This section reports the band gap, effective electron mass and effective hole mass of 10 crystals that contain barium. The values were computed at the LDA level using SIESTA. Before these calculations, all structures were relaxed with PBEsol.

| crystal | structure | band gap (eV) | electron mass (mₑ) | hole mass (mₑ) |
|---|---|---|---|---|
| BaCO3 | Pnma | 4.351 | 0.9 | 3.402 |
| Ba3Zr2Nb2O12 | R-3m | 2.014 | 0.5 | 1.318 |
| BaSrHf2O6 | Pmc2_1 | 3.480 | 0.5 | 1.229 |
| BaSrHf2O6 | Cmmm | 3.458 | 0.5 | 1.348 |
| Ba4NaBi3O | I4/mcm | 0.313 | 0.4 | 0.582 |
| BaSr3Sn2O8 | Cm | 2.670 | 0.4 | 5.259 |
| BaSrSnO4 | Cmc2_1 | 2.608 | 0.4 | 2.117 |
| Ba3In2O6 | I4/mmm | 0.899 | 0.3 | 1.176 |
| Ba2YInSe5 | Cmc2_1 | 1.006 | 0.2 | 0.438 |
| Ba2CaSn3O9 | Cmmm | 0.759 | 0.2 | 0.988 |

The effective hole mass ranges from 0.438 mₑ for Ba2YInSe5 to 5.259 mₑ for BaSr3Sn2O8. Crystals with a larger effective hole mass tend to have a larger band gap as well.

The tendency does not hold for BaSrSnO4 and BaSrHf2O6 (Pmc2_1). Of the two, BaSrSnO4 has the larger effective hole mass, at 2.117 mₑ compared with 1.229 mₑ. Its band gap, however, is smaller: 2.608 eV compared with 3.480 eV. Ba2CaSn3O9 and Ba2YInSe5 likewise do not follow the tendency. With 0.988 mₑ, Ba2CaSn3O9 has a larger effective hole mass than Ba2YInSe5, which reaches 0.438 mₑ. The band gap of Ba2CaSn3O9 is nonetheless smaller, at 0.759 eV against 1.006 eV. Among the 3 entries that contain tin, the mean effective hole mass is 2.788 mₑ. Among the other entries, it is 1.356 mₑ.